Calculations with r2SCAN in the unnamed plane-wave code give the minimum direct gap and effective electron mass of 8 crystals that contain oxygen, collected in the table below.

```
crystal             minimum direct gap (eV)  electron mass (mₑ)
ScAlGaBiO6 (R3)                         3.6                0.73
HfTi3O8 (P-42m)                         2.9                2.23
SrZrAl2O6 (I-42m)                       3.3                1.24
CaAlNO (Pmc2_1)                         2.8                0.38
SiO2 (Ima2)                             6.7                0.61
CaZnO2 (P-4m2)                          2.4                0.29
Ba2AlSbO6 (P4/mmm)                      1.5                0.29
ZrSnO3 (P4mm)                           2.4                0.34
```

As a rule, minimum direct gap and effective electron mass rise together in this table. Not every pair fits. With a minimum direct gap of 6.7 eV, SiO2 is ahead of HfTi3O8 at 2.9 eV, but its effective electron mass of 0.61 mₑ is smaller than the 2.23 mₑ of HfTi3O8. Looking at minimum direct gap alone, SiO2 leads with 6.7 eV, and Ba2AlSbO6 trails with 1.5 eV.